### Mean nearest-neighbour distance and density of crystals of space group R-3m that contain sulfur

Calculated data: mean nearest-neighbour distance and density of 12 crystals of space group R-3m that contain sulfur. Method: CHGNet 0.3.0. Program: the chgnet package. The column for mean atomic mass is not computed. It is taken from the chemical formula.

<table>
<tr><th>crystal</th><th>mean nearest-neighbour distance (Å)</th><th>density (g/cm³)</th><th>mean atomic mass (u)</th></tr>
<tr><td>Pb2TeS</td><td>3.083</td><td>7.7</td><td>143.5</td></tr>
<tr><td>Pb2SeS</td><td>3.035</td><td>7.6</td><td>131.4</td></tr>
<tr><td>SnPb4Se3S2</td><td>3.030</td><td>7.3</td><td>124.9</td></tr>
<tr><td>Cd2SeS</td><td>2.794</td><td>6.2</td><td>84.0</td></tr>
<tr><td>Sn3PbS4</td><td>2.937</td><td>5.6</td><td>86.4</td></tr>
<tr><td>Sn5Se3S2</td><td>2.968</td><td>5.6</td><td>89.5</td></tr>
<tr><td>Sn2SeS</td><td>2.955</td><td>5.5</td><td>87.1</td></tr>
<tr><td>FeS</td><td>2.395</td><td>5.4</td><td>44.0</td></tr>
<tr><td>MnCoS2</td><td>2.380</td><td>5.2</td><td>44.5</td></tr>
<tr><td>NaBiS2</td><td>2.873</td><td>5.1</td><td>74.0</td></tr>
<tr><td>Zr3HfS8</td><td>2.703</td><td>4.8</td><td>59.1</td></tr>
<tr><td>Ti3NiCu2S8</td><td>2.302</td><td>4.0</td><td>41.8</td></tr>
</table>

The mean atomic mass follows the mean nearest-neighbour distance in most cases. A larger mean nearest-neighbour distance tends to mean a higher mean atomic mass. Compare FeS with MnCoS2. FeS has the larger mean nearest-neighbour distance (2.395 Å against 2.380 Å), but its mean atomic mass is lower (44.0 u against 44.5 u). The mean nearest-neighbour distance of Pb2TeS is 3.083 Å, the largest here. The mean nearest-neighbour distance of Ti3NiCu2S8 is 2.302 Å, the smallest here.